We calculated band gaps for 10 crystals that contain silicon. The method was PBE, and the program was ABINIT. The mean atomic mass column is derived from the formula alone.

\begin{tabular}{lrrr}
\hline
crystal & structure & band gap (eV) & mean atomic mass (u) \\
\hline
CoNi3Si8 & Pmmm & 0.00 & 38.31 \\
HfWSi4 & Amm2 & 0.00 & 79.11 \\
Si2Ge & C2/m & 0.56 & 42.93 \\
Ti3Pt3SiGe2 & P3m1 & 0.87 & 100.24 \\
Na2Si2O5 & P4/mmm & 1.14 & 20.24 \\
SiSe2 & I-42d & 2.43 & 62.01 \\
Zn2SiO4 & I-42d & 2.63 & 31.83 \\
Si3Ge3N8 & R3 & 2.84 & 29.59 \\
Si3Ge3N8 & Pm & 3.09 & 29.59 \\
Si3N4 & P31c & 4.66 & 20.04 \\
\hline
\end{tabular}

Where the mean atomic mass is higher, the band gap is usually smaller. One exception involves Ti3Pt3SiGe2 and CoNi3Si8. Of the two, Ti3Pt3SiGe2 has the higher mean atomic mass, 100.24 u to 38.31 u. Its band gap, at 0.87 eV, is larger than the 0.00 eV of CoNi3Si8. Zn2SiO4 likewise runs against the tendency when compared with Na2Si2O5. The mean atomic mass of Zn2SiO4 is 31.83 u, which is higher than the 20.24 u of Na2Si2O5. Its band gap, however, is 2.63 eV and thus larger than 1.14 eV. Averaged over the 3 crystals that contain nitrogen, the band gap is 3.53 eV. The remaining crystals give 1.09 eV.